# Calculated minimum direct gaps of crystals of three elements

Using the unnamed code at the r2SCAN level, we have calculated the minimum direct gaps of 10 crystals of three elements. The results are collected in the table below. Prior to these calculations, all structures were relaxed using PBEsol. Unlike the other columns, the mean atomic mass is determined by the formula and not by calculation.

```
crystal	mean atomic mass (u)	minimum direct gap (eV)
YSc2N3 (P-3m1)	36.8	1.1
Y2Sc4O9 (R3)	33.4	4.3
Zr3HfO8 (R-3m)	48.3	4.3
ScBN2 (Cm)	20.9	0.6
CdPb6Se7 (R-3m)	136.3	0.6
MnZnO3 (R32)	33.7	1.8
MgCd4O5 (Cm)	55.4	0.6
Cd3SeS2 (P-3m1)	80.1	1.0
Ce3ZrO8 (C2/c)	53.3	2.3
ZrHf3O8 (Pmm2)	62.9	5.1
```

The mean atomic mass and the minimum direct gap do not appear to be related in any systematic way here. The 3 crystals that contain zirconium have a mean minimum direct gap of 3.9 eV, compared with 1.4 eV for the remainder.